The table below lists the minimum direct gaps of 20 crystals that contain germanium, calculated with PBE in CP2K 2026.2. The calculations start from structures that had been relaxed beforehand with PBEsol. The mean atomic mass is included for comparison. It follows from the formula and was not calculated.

| crystal | structure | mean atomic mass (u) | minimum direct gap (eV) |
|---|---|---|---|
| Si3GeO8 | P3m1 | 23.74 | 4.8 |
| ZrHf2GeO8 | I-42m | 54.07 | 4.5 |
| Li8GeO6 | R-3 | 14.94 | 4.2 |
| SiGeO4 | F-43m | 27.45 | 4.2 |
| SiGeN2O | Cc | 28.95 | 3.9 |
| Ca2TiGeN4 | I-4 | 32.09 | 3.0 |
| Ge2N2O | Cc | 37.85 | 2.8 |
| Si2GeSnO8 | P3m1 | 31.29 | 2.4 |
| ZrGe3O8 | Cmmm | 36.43 | 1.8 |
| Ti3GeO8 | Cmmm | 28.69 | 1.5 |
| SiGe2Sn3N8 | C2/m | 45.82 | 1.2 |
| TiGe3O8 | P-43m | 32.81 | 1.1 |
| Ge3SnO8 | Cmmm | 38.72 | 1.0 |
| WGeO5 | Pmm2 | 48.07 | 0.6 |
| GeSnO4 | Pmmm | 42.56 | 0.6 |
| Si10Ge5Sn | P1 | 47.67 | 0.5 |
| Rb3Ge3I6Br2Cl | Cm | 95.40 | 0.4 |
| Si3Ge3Sn2 | Cm | 67.45 | 0.2 |
| SiGe9 | R3m | 68.18 | 0.2 |
| Si3Ge5Sn2 | I-4m2 | 68.48 | 0.2 |

SiGeN2O and Ti3GeO8 differ little in mean atomic mass (28.95 u and 28.69 u) but clearly in minimum direct gap (3.9 eV and 1.5 eV). The mean atomic mass and the minimum direct gap tend to move in opposite directions: a higher mean atomic mass usually comes with a smaller minimum direct gap. For ZrHf2GeO8 (mean atomic mass 54.07 u, minimum direct gap 4.5 eV) and Ti3GeO8 (mean atomic mass 28.69 u, minimum direct gap 1.5 eV), the tendency fails: the higher mean atomic mass belongs to ZrHf2GeO8, yet its minimum direct gap is larger.